For each of 9 crystals of two elements, the table shows the maximum atomic spin moment and density of states near the Fermi level. These are calculated values (PBE, Quantum ESPRESSO).

| crystal | max. spin moment of an atom (μB) | DOS within 0.2 eV of the Fermi level (states/eV per atom) |
|---|---|---|
| Fe2Au3 (I4/mmm) | 3.01 | 0.729 |
| Fe3Pd5 (Pmm2) | 3.11 | 0.802 |
| FeCo7 (Cmm2) | 2.59 | 0.866 |
| FeCo4 (I4/mmm) | 2.63 | 0.926 |
| Fe2Ni (antifluorite) | 2.82 | 1.111 |
| CrPd3 (R-3m) | 1.06 | 1.212 |
| FeNi3 (R-3m) | 2.62 | 1.220 |
| Ru3Si (Fm-3m) | 1.01 | 1.303 |
| Ni3Pd2 (R-3m) | 0.84 | 1.681 |

The density of states near the Fermi level mostly goes down as the maximum atomic spin moment goes up. Fe2Ni and FeCo7 run the other way. The maximum atomic spin moment of Fe2Ni, at 2.82 μB, is larger than the 2.59 μB of FeCo7, yet the density of states near the Fermi level of Fe2Ni is higher, at 1.111 states/eV per atom against 0.866 states/eV per atom. In the table, 6 crystals contain iron. Their mean maximum atomic spin moment is 2.80 μB, compared with 0.97 μB for the rest. The range of maximum atomic spin moment runs from 0.84 μB for Ni3Pd2 up to 3.11 μB for Fe3Pd5.